Below are calculated net spin moment per atom, volume per atom and formation energy for 6 crystals of four elements. The calculations used PBE and ran in VASP. The mean atomic mass is simply worked out from the chemical formula, not from the calculations.

| crystal | structure | net moment per atom (μB) | mean atomic mass (u) | volume per atom (Å³) | formation energy (eV/atom) |
|---|---|---|---|---|---|
| Ca2Fe7AsP3 | Pmn2_1 | 0.588 | 49 | 14.42 | -0.487 |
| Sr2RuPbO6 | I4/m | 0.245 | 58 | 14.49 | -1.756 |
| Co3Re2B3C2 | Imm2 | 0.000 | 61 | 9.11 | 0.065 |
| Hf3Mn2Cu9P7 | Amm2 | 0.000 | 68 | 13.91 | -0.383 |
| Zr3V2GaSn3 | P6_3/mcm | 0.000 | 89 | 19.51 | -0.386 |
| NdAuIrSi3 | P-6m2 | 0.569 | 103 | 17.55 | -0.402 |

In most cases, the crystal with the larger net spin moment per atom has the lower formation energy. Not every crystal fits. Ca2Fe7AsP3 has a larger net spin moment per atom than Sr2RuPbO6, 0.588 μB against 0.245 μB. Yet its formation energy is higher, -0.487 eV/atom against -1.756 eV/atom.